**Computed density of states near the Fermi level and elastic constant C13 for a set of crystals of three elements**

Listed below are 17 crystals of three elements together with their density of states near the Fermi level and elastic constant C13, as calculated with PBEsol in the unnamed code.

| crystal | structure | DOS within 0.2 eV of the Fermi level (states/eV per atom) | C13 (GPa) |
|---|---|---|---|
| CsCr2P2 | I4/mmm | 0.585 | 24.6 |
| GaIn2Sb3 | P3m1 | 0.042 | 25.7 |
| MgSn2Bi2 | R-3m | 0.357 | 33.7 |
| LaZnSi | P6_3/mmc | 0.757 | 48.4 |
| Zn2AsH | P4/mmm | 0.264 | 57.8 |
| GeSn2C | P-4m2 | 0.181 | 58.0 |
| Ta2Al5Ag | P4/mmm | 0.579 | 87.1 |
| ZrNiGe | P6_3mc | 0.266 | 96.7 |
| Sc3AuRu2 | P4/mmm | 0.398 | 99.9 |
| NbRuGe | P-6m2 | 0.497 | 100.2 |
| InCuAu2 | P-6m2 | 0.252 | 104.7 |
| TiAlPt2 | P4mm | 0.516 | 131.1 |
| AlWC2 | P3m1 | 0.425 | 143.4 |
| Al4CuRh5 | P4/mmm | 0.303 | 153.6 |
| Ta2VN3 | R32 | 0.059 | 156.2 |
| TaNb3N4 | P-6m2 | 0.193 | 185.0 |
| TaMoN | R3m | 0.591 | 248.1 |

In this table, the density of states near the Fermi level and the elastic constant C13 show no clear relation to each other. The elastic constant C13 spans a range from 24.6 GPa for CsCr2P2 to 248.1 GPa for TaMoN.